# Summary of mean nearest-neighbour distance, extinction coefficient at 589 nm and density for crystals that contain tin

Calculations with PBEsol in GPAW gave the mean nearest-neighbour distance, extinction coefficient at 589 nm and density listed here for 9 crystals that contain tin.

| crystal | structure | mean nearest-neighbour distance (Å) | extinction coefficient at 589 nm | density (g/cm³) |
|---|---|---|---|---|
| Ti2SnPbO6 | I4mm | 1.968 | 0.03 | 6.6 |
| TiSnH6 | Fm-3m | 1.864 | 0.44 | 2.7 |
| Cu2HgSnTe4 | I-4 | 2.609 | 1.64 | 6.8 |
| MnNi6Sn | P4/mmm | 2.490 | 4.11 | 9.4 |
| TiSnBr6 | Fm-3m | 2.547 | 1.77 | 3.4 |
| NbSnPb2O6 | P4/mmm | 2.179 | 0.24 | 8.9 |
| MgSn2SeS2 | I4/mmm | 2.692 | 2.09 | 4.9 |
| CdSnP2 | P-4m2 | 2.528 | 0.81 | 4.9 |
| SrSnO3 | Imma | 2.143 | 0.00 | 6.4 |

At the top of the range in extinction coefficient at 589 nm stood MnNi6Sn with 4.11, and at the bottom SrSnO3 with 0.00. On the whole, the mean nearest-neighbour distance rose with the extinction coefficient at 589 nm, though not in every case. This did not hold for MnNi6Sn and Cu2HgSnTe4. MnNi6Sn had a higher extinction coefficient at 589 nm (4.11, against 1.64 for Cu2HgSnTe4), and yet its mean nearest-neighbour distance was smaller: 2.490 Å against 2.609 Å. For the crystals that contain oxygen, 3 in all, the mean extinction coefficient at 589 nm came to 0.09. The others averaged 1.81. Calculations of this kind do not tell whether every crystal here can be made. Some of them exist only on paper.